For 14 crystals of space group I4/mmm, we calculated the volumes per atom with PET-MAD-S 1.6, using UPET. The results are collected in the table below. The mean atomic mass is given for reference and follows from the formula, not from the calculations.

```json
[
  {"crystal": "MgC2", "mean atomic mass (u)": 16.1, "volume per atom (Å³)": 12.4},
  {"crystal": "Al2InN3", "mean atomic mass (u)": 35.1, "volume per atom (Å³)": 9.9},
  {"crystal": "ScZn4", "mean atomic mass (u)": 61.3, "volume per atom (Å³)": 15.9},
  {"crystal": "BaFe2P2", "mean atomic mass (u)": 62.2, "volume per atom (Å³)": 18.0},
  {"crystal": "NbNi3", "mean atomic mass (u)": 67.2, "volume per atom (Å³)": 12.0},
  {"crystal": "TaNb2P3", "mean atomic mass (u)": 76.6, "volume per atom (Å³)": 16.5},
  {"crystal": "Hf3TiN4", "mean atomic mass (u)": 79.9, "volume per atom (Å³)": 11.2},
  {"crystal": "MoGe2", "mean atomic mass (u)": 80.4, "volume per atom (Å³)": 15.0},
  {"crystal": "LaScGe", "mean atomic mass (u)": 85.5, "volume per atom (Å³)": 25.8},
  {"crystal": "ZrAgGe", "mean atomic mass (u)": 90.6, "volume per atom (Å³)": 18.4},
  {"crystal": "Ta2Mo5", "mean atomic mass (u)": 120.2, "volume per atom (Å³)": 16.3},
  {"crystal": "Pb8Te4Se3S", "mean atomic mass (u)": 152.3, "volume per atom (Å³)": 32.2},
  {"crystal": "InAu3Sb2", "mean atomic mass (u)": 158.2, "volume per atom (Å³)": 23.3},
  {"crystal": "Au", "mean atomic mass (u)": 197.0, "volume per atom (Å³)": 18.0}
]
```

The largest volume per atom in the table belongs to Pb8Te4Se3S (32.2 Å³), and the smallest to Al2InN3 (9.9 Å³). A higher mean atomic mass is mostly accompanied by a larger volume per atom in this set, though not in every case. Hf3TiN4 runs against this trend. Its mean atomic mass is higher than that of ScZn4 (79.9 u against 61.3 u), yet its volume per atom is smaller (11.2 Å³ against 15.9 Å³). MoGe2 and BaFe2P2 also depart from the trend. Although MoGe2 has the higher mean atomic mass of the two, 80.4 u compared with 62.2 u, its volume per atom is smaller, 15.0 Å³ against 18.0 Å³.